## Calculated outward shift of the neighbours and maximum shift of a host atom for point defects in crystals that contain silicon

For 13 point defects in crystals that contain silicon, outward shift of the neighbours and maximum shift of a host atom were calculated with PBE using GPAW. The results are tabulated below.

```
crystal   crystal structure                                                             defect  mean outward shift of neighbours (Å)  max. shift of a host atom (Å)
WSi2                 I4/mmm                                 W-on-Si antisite, cell of 27 atoms                                   0.0                          0.036
SiGe                  P-3m1                                Si-on-Ge antisite, cell of 36 atoms                                   0.0                          0.047
W2MoSi6                C222                                Si-on-Mo antisite, cell of 36 atoms                                   0.0                          0.049
Ti4Si3Ge               Fmmm                         Ti vacancy (site 2 of 2), cell of 31 atoms                                   0.0                          0.128
Co4Si3Ge                 R3  Si-on-Co antisite (next to 6 Co, 1 Ge and 6 Si), cell of 32 atoms                                   0.0                          0.193
ZrSiO4               I4_1/a                                Zr-on-Si antisite, cell of 24 atoms                                   0.3                          0.273
Si6GeC5                P31m                   Ge-on-C antisite (site 1 of 2), cell of 36 atoms                                   0.3                          0.328
Si5Ge3                   Pm                         Ge vacancy (site 1 of 3), cell of 31 atoms                                  -0.3                          0.347
Si7Ge3                   Cm                         Ge vacancy (site 3 of 3), cell of 29 atoms                                  -0.4                          0.520
Si7Sn                   R3m                                       Sn vacancy, cell of 31 atoms                                  -0.5                          0.673
SiGeSn                   Pm         Sn vacancy (next to 2 Ge, 1 Si and 1 Sn), cell of 23 atoms                                  -0.5                          0.683
Si5Ge                  P3m1                         Si vacancy (site 3 of 5), cell of 23 atoms                                   0.4                          0.692
SiC                      Cm                         Si vacancy (site 5 of 5), cell of 29 atoms                                   0.2                          0.785
```

The maximum shift of a host atom is largest for the Si vacancy in SiC, at 0.785 Å, and smallest for the W-on-Si antisite in WSi2, at 0.036 Å. In this set, the outward shift of the neighbours does not follow the maximum shift of a host atom in any clear way. With almost equal maximum shift of a host atom, 0.683 Å for the Sn vacancy in SiGeSn and 0.692 Å for the Si vacancy in Si5Ge, the two differ clearly in outward shift of the neighbours: -0.5 Å against 0.4 Å.